Below you'll find lattice parameter b, lattice parameter a, density of states near the Fermi level and Fermi velocity for 12 crystals of space group Pmmm. These are calculated values (optB88-vdW, run in SIESTA 5.4.2).

```
crystal   b (Å)  a (Å)  DOS within 0.2 eV of the Fermi level (states/eV per atom)  mean Fermi velocity (×10⁵ m/s)
NiPtRu2    3.80  2.690                                                      1.538                            2.83
VCoSi2     3.69  3.343                                                      0.920                            2.22
TiZnNi2    2.99  2.971                                                      0.813                            3.18
AlFePtRh   4.07  3.417                                                      0.802                            2.79
ZnNi2Re    3.69  2.585                                                      0.791                            2.64
ZrVSi2     3.88  3.648                                                      0.764                            3.71
FeCoNiPt   3.66  3.643                                                      0.740                            3.61
CoCuAgSn   4.08  3.464                                                      0.730                            3.32
HfVSi2     3.86  3.613                                                      0.718                            3.88
ZnFeNi2    3.38  2.588                                                      0.679                            3.60
NbVSi2     3.82  3.435                                                      0.658                            4.83
ZnAgPt2    3.64  2.896                                                      0.342                            7.81
```

NiPtRu2 has the highest density of states near the Fermi level in the table (1.538 states/eV per atom), and ZnAgPt2 has the lowest density of states near the Fermi level (0.342 states/eV per atom). Going up in Fermi velocity, the density of states near the Fermi level mostly goes down: a higher Fermi velocity tends to come with a lower density of states near the Fermi level.

NiPtRu2 and ZnNi2Re go against it. The Fermi velocity of NiPtRu2 is higher than that of ZnNi2Re (2.83 ×10⁵ m/s and 2.64 ×10⁵ m/s), but the density of states near the Fermi level of NiPtRu2 is higher: 1.538 states/eV per atom compared with 0.791 states/eV per atom. A further case is ZrVSi2 versus CoCuAgSn: with 3.71 ×10⁵ m/s against 3.32 ×10⁵ m/s, ZrVSi2 has a higher Fermi velocity, but with 0.764 states/eV per atom against 0.730 states/eV per atom, its density of states near the Fermi level is higher. With 2.83 ×10⁵ m/s and 2.79 ×10⁵ m/s, NiPtRu2 and AlFePtRh are almost level in Fermi velocity. Their density of states near the Fermi level is another matter: 1.538 states/eV per atom against 0.802 states/eV per atom.